**Crystals of space group Cmcm that contain silicon: calculated lattice parameter c and volume per atom**

The following table reports calculated lattice parameter c and volume per atom for 8 crystals of space group Cmcm that contain silicon, obtained with optB88-vdW in CP2K.

| crystal | c (Å) | volume per atom (Å³) |
|---|---|---|
| AuPdSi2 | 3.65 | 16.7 |
| AgPdSi2 | 3.70 | 16.9 |
| HgPdSi2 | 3.71 | 18.5 |
| NaPdSi2 | 3.81 | 18.6 |
| YSi | 3.85 | 21.7 |
| CaSi | 3.89 | 23.5 |
| SrSi | 4.03 | 27.4 |
| BaSi | 4.13 | 31.6 |

The order of the crystals by lattice parameter c reproduces their order by volume per atom exactly. With a volume per atom of 31.6 Å³, BaSi stands at the upper end of the range, while AuPdSi2, at 16.7 Å³, marks the lower end.